## A survey of crystals that contain nitrogen by calculated band gaps

Calculations with PBE+D3 in Quantum ESPRESSO 7.5 supply the band gaps of the 9 crystals that contain nitrogen gathered in the following table. Structural relaxation preceded these calculations and was done with PBEsol. The mean atomic mass in the table is not a result of the calculations but follows from the formula.

| crystal | structure | band gap (eV) | mean atomic mass (u) |
|---|---|---|---|
| In2AsN | P3m1 | 0.00 | 79.6 |
| GaInAsN | R3m | 0.00 | 68.4 |
| In6PN5 | P3m1 | 0.00 | 65.8 |
| Sn3N4 | P6_3/m | 0.18 | 58.9 |
| Ca3AsN | Pnma | 0.85 | 41.8 |
| Ge3N4 | P6_3/m | 2.20 | 39.1 |
| SiGe5N8 | Pm | 2.58 | 35.9 |
| Al2PN | R3m | 0.00 | 24.7 |
| Si3N4 | P6_3/m | 4.32 | 20.0 |

Broadly, the mean atomic mass and the band gap move in opposite directions, with some exceptions. One exception is Ca3AsN: its mean atomic mass is higher than that of Al2PN (41.8 u against 24.7 u), yet its band gap, 0.85 eV, is larger than that of Al2PN, 0.00 eV. On average, the band gap is 0.00 eV for the 3 crystals that contain indium, against 1.69 eV for the rest.

Band gaps from PBE+D3 usually come out smaller than measured values.